Here you will find calculated values of the density and mean nearest-neighbour distance for 16 crystals that contain chromium. The calculations were done with LAK in VASP. Unlike the other columns, the mean atomic mass was not calculated but taken from the formula of each crystal.

| crystal | mean atomic mass (u) | density (g/cm³) | mean nearest-neighbour distance (Å) |
|---|---|---|---|
| Cr12CdHgGe2 (Fm-3) | 67.64 | 8.539 | 2.216 |
| Cr2Al (I4/mmm) | 43.66 | 5.708 | 2.467 |
| CrMo (CsCl type) | 73.97 | 8.698 | 2.637 |
| Cr2Ga (I4/mmm) | 57.91 | 7.548 | 2.475 |
| CrMo3 (Fm-3m) | 84.96 | 9.244 | 2.706 |
| CrReO6 (P4/mmm) | 41.77 | 5.439 | 1.850 |
| Cr3GaN (Pm-3m) | 47.94 | 7.010 | 2.081 |
| Cr3Mo (Fm-3m) | 62.98 | 8.070 | 2.563 |
| TiNbCr2N2 (P4mm) | 45.46 | 6.772 | 2.089 |
| CrTeO6 (P4/mmm) | 34.45 | 4.540 | 1.831 |
| Cr2AlC (P6_3/mmc) | 35.75 | 5.329 | 2.141 |
| Cr6CdGe (Pm-3) | 62.13 | 7.859 | 2.221 |
| CaY2CrO6 (R-3) | 36.59 | 4.679 | 2.042 |
| CrN (I4/mmm) | 33.00 | 5.886 | 2.097 |
| HfTi4CrN6 (P3m1) | 42.17 | 6.959 | 2.147 |
| CrRe2 (P-3m1) | 141.47 | 16.532 | 2.667 |

Looking at the density and the mean nearest-neighbour distance side by side, the two tend to rise together. Not every pair follows the trend. Cr3GaN, whose density is higher than that of Cr2Al (7.010 g/cm³ versus 5.708 g/cm³), has a mean nearest-neighbour distance of 2.081 Å, which is smaller than the 2.467 Å found for Cr2Al. The mean nearest-neighbour distance ranges from 1.831 Å for CrTeO6 to 2.706 Å for CrMo3.